**Maximum atomic spin moment and maximum shift of a host atom of nitrogen interstitials**

The table lists the maximum atomic spin moment and maximum shift of a host atom of 14 nitrogen interstitials, all calculated with PBEsol in the unnamed plane-wave code.

| crystal | crystal structure | defect | max. spin moment of an atom (μB) | max. shift of a host atom (Å) |
|---|---|---|---|---|
| Fe2Ni | Immm | N interstitial, cell of 28 atoms | 2.557 | 0.14 |
| ScGa5N6 | R3 | N interstitial, cell of 25 atoms | 0.271 | 0.59 |
| GaInN2 | P3m1 | N interstitial, cell of 37 atoms | 0.242 | 0.56 |
| Co3W | P6_3/mmc | N interstitial, cell of 25 atoms | 0.239 | 0.19 |
| Ga3InN4 | P6_3mc | N interstitial, cell of 49 atoms | 0.217 | 0.74 |
| Al2GaInN4 | P-42m | N interstitial, cell of 65 atoms | 0.209 | 0.76 |
| Sc3AlIn2N6 | P31m | N interstitial, cell of 37 atoms | 0.195 | 0.23 |
| ScAl2GaN4 | Pm | N interstitial, cell of 33 atoms | 0.189 | 0.73 |
| ScAlN2 | P3m1 | N interstitial, cell of 37 atoms | 0.187 | 0.73 |
| Mg3ZnSi4N8 | P1 | N interstitial, cell of 33 atoms | 0.180 | 0.73 |
| Ba2ZnAsN | P2_1/m | N interstitial, cell of 31 atoms | 0.178 | 0.60 |
| Hf3N4 | I-43d | N interstitial, cell of 29 atoms | 0.172 | 0.65 |
| Lu3InN4 | C2/m | N interstitial, cell of 33 atoms | 0.151 | 0.50 |
| CoS2 | Pa-3 | N interstitial, cell of 25 atoms | 0.000 | 0.51 |

Knowing the maximum atomic spin moment of a crystal here tells little about its maximum shift of a host atom. For the N interstitial in GaInN2 the maximum atomic spin moment is 0.242 μB and for the N interstitial in Co3W it is 0.239 μB, almost the same, but the maximum shift of a host atom reaches 0.56 Å and 0.19 Å respectively. Of the crystals in the table, 11 contain nitrogen. Their mean maximum atomic spin moment is 0.199 μB, against 0.932 μB for the remainder. The maximum atomic spin moment ranges from 0.000 μB for the N interstitial in CoS2 to 2.557 μB for the N interstitial in Fe2Ni.